For 6 molybdenum interstitials, the maximum shift of a host atom and defect formation energy were computed at the rVV10 level with the unnamed plane-wave code. The values are given in the table.

```
crystal  crystal structure                             defect  max. shift of a host atom (Å)  defect formation energy (eV)
NbMoTe4              P-6m2  Mo interstitial, cell of 25 atoms                          0.419                          1.82
WMoTe4               P-6m2  Mo interstitial, cell of 25 atoms                          0.442                          2.73
Mo2SBr2               Cmcm  Mo interstitial, cell of 31 atoms                          0.339                          3.63
WMoSe4               P-6m2  Mo interstitial, cell of 25 atoms                          0.184                          4.14
MoSe2                  R3m  Mo interstitial, cell of 37 atoms                          0.137                          5.73
MoCl3                 C2/m  Mo interstitial, cell of 33 atoms                          0.761                          7.63
```

The values gave no indication of a clear link between the defect formation energy and the maximum shift of a host atom.